**A table of calculated change in volume per atom and distance to the site's neighbours for point defects in crystals that contain selenium**

We calculated the change in volume per atom and distance to the site's neighbours of 16 point defects in crystals that contain selenium with rVV10, using VASP 6.6.1, and collected the results in the table below.

```
crystal      crystal structure                      defect  change in volume (%)  mean distance to neighbours (Å)
NbMoSe4                   Pmma                      25% Fe                  −1.9                           2.4957
MoSe2                 P6_3/mmc  Ru-doped, cell of 24 atoms                   0.4                           2.5397
W2Te3Se                   P3m1                    16.7% As                  −3.5                           2.5667
WSe2                  P6_3/mmc  Ge-doped, cell of 54 atoms                   1.2                           2.6387
Pt3SnSe4S4                P2/m                    12.5% Cl                   1.4                           2.6587
Sn4Se3S5                   R3m                    12.5% Sb                   0.0                           2.7306
TeSe                        P2                    16.7% Sb                  −1.6                           2.7819
GeSb2Se4                   R3m                      25% In                   0.5                           2.7832
GaTlSeS                  P-6m2                      25% Pb                   5.5                           2.8135
Mo2Te3Se                  P3m1                    16.7% Sb                  −1.5                           2.8443
InSe                     P-6m2                       25% Y                   3.1                           2.8967
GeSb2Te2Se2                R3m  Cl-doped, cell of 28 atoms                   0.5                           3.1186
PbSe                 rock salt                      25% Bi                  −0.2                           3.1225
SnPbTeSe                   R3m  Bi-doped, cell of 28 atoms                  −0.4                           3.1331
HfIn2Se3                P2_1/m  Zn-doped, cell of 24 atoms                  −2.1                           3.1658
Sb4Te3Se3                 C2/m                    8.33% Cl                   1.1                           3.1982
```

The extremes of the distance to the site's neighbours were 3.1982 Å for Sb4Te3Se3 with 8.33% Cl and 2.4957 Å for NbMoSe4 with 25% Fe. We found no systematic connection between the distance to the site's neighbours and the change in volume per atom here.